### Calculated electron affinity, minimum direct gap and ionisation energy of films that contain oxygen

Calculations with PBE in Quantum ESPRESSO supply the electron affinity, minimum direct gap and ionisation energy of the 9 films that contain oxygen gathered in the following table. The structures used here had been relaxed beforehand with LDA.

| crystal | crystal structure | film | electron affinity (eV) | minimum direct gap (eV) | ionisation energy (eV) |
|---|---|---|---|---|---|
| GeO2(0001) | P3_221 | 7.5 Å | 5.1 | 3.1 | 8.13 |
| SiO2(001) | P4_12_12 | 8.6 Å | 4.2 | 3.8 | 7.91 |
| ZrO2(100) | P4_2/nmc | 8.9 Å | 1.9 | 3.1 | 5.02 |
| YClO(101) | P4/nmm | 9.9 Å | 2.0 | 4.5 | 6.39 |
| ZrSiO4(110) | I4_1/amd | 9.3 Å | 3.4 | 4.5 | 7.77 |
| LuAl3O6(0001) | – | 9 Å, Lu at the surface | 1.3 | 0.6 | 1.86 |
| MgO(001) | rock salt | 10.4 Å | 1.5 | 3.7 | 5.16 |
| Al2O3(0001) | R-3c | 10.8 Å | 1.6 | 4.7 | 6.30 |
| HfO2(100) | P4_2/nmc | 3.5 Å | 1.9 | 4.1 | 5.94 |

In general, a higher ionisation energy goes together with a larger electron affinity, though not in every case. One exception is Al2O3(0001): its ionisation energy is higher than that of ZrO2(100) (6.30 eV against 5.02 eV), yet its electron affinity, 1.6 eV, is smaller than that of ZrO2(100), 1.9 eV. Of the crystals listed, GeO2(0001) has the highest ionisation energy, 8.13 eV, and LuAl3O6(0001) the lowest, 1.86 eV.